# The band gaps of crystals of space group R3m

The following table holds results for 13 crystals of space group R3m, namely their band gaps. These were computed with mBJ in VASP. The calculations start from structures that were relaxed earlier with PBE+D3(BJ). The mean atomic mass is taken from the formula of each crystal and does not come from the calculations.

| crystal | band gap (eV) | mean atomic mass (u) |
|---|---|---|
| As2Te2O | 0.0 | 84.2 |
| As2Te2S | 0.3 | 87.4 |
| BiSbTeSe2 | 0.7 | 123.3 |
| In2TeSe | 0.7 | 109.1 |
| WMoS4 | 0.9 | 68.0 |
| Ga2TeSe | 1.1 | 86.5 |
| BiSbTeS2 | 1.2 | 104.5 |
| Al2TeSe | 1.5 | 65.1 |
| CuI | 2.4 | 95.2 |
| LiScH2F2 | 4.7 | 15.3 |
| LiInH2F2 | 4.9 | 27.0 |
| LiYH2F2 | 5.5 | 22.6 |
| LiLuH2F2 | 6.9 | 37.0 |

As a general tendency, the band gap and the mean atomic mass move in opposite directions: crystals whose band gap is larger usually have a lower mean atomic mass. As2Te2O and BiSbTeS2 are one counterexample. The band gap of BiSbTeS2 (1.2 eV) is larger than that of As2Te2O (0.0 eV), but the mean atomic mass of BiSbTeS2 (104.5 u) is higher than that of As2Te2O (84.2 u).